# Calculated maximum shift of a host atom, outward shift of the neighbours and gap between filled and empty levels of point defects in crystals that contain hafnium

The table holds calculated maximum shift of a host atom, outward shift of the neighbours and gap between filled and empty levels of 6 point defects in crystals that contain hafnium. Method: PBEsol. Program: Quantum ESPRESSO.

```
crystal    crystal structure                                             defect  max. shift of a host atom (Å)  mean outward shift of neighbours (Å)  gap between filled and empty levels (eV)
Zr3HfO8                 Pmm2  Hf-on-Zr antisite (site 2 of 2), cell of 24 atoms                            0.0                                -0.005                                     4.184
HfTiO4               P-42_1m                Hf-on-Ti antisite, cell of 24 atoms                            0.1                                 0.083                                     2.523
ZrHf3O8                I-42m  Zr-on-Hf antisite (8-fold site), cell of 24 atoms                            0.0                                 0.009                                     4.343
Ba2ZrHfO6              Fm-3m                       Hf vacancy, cell of 39 atoms                            0.1                                 0.093                                     0.000
HfSO                   P2_13                        O vacancy, cell of 23 atoms                            0.1                                 0.011                                     1.105
ZrHf2TiO8                 Pm         Hf vacancy (site 1 of 2), cell of 23 atoms                            0.2                                 0.103                                     0.000
```

A larger gap between filled and empty levels mostly goes with a smaller maximum shift of a host atom.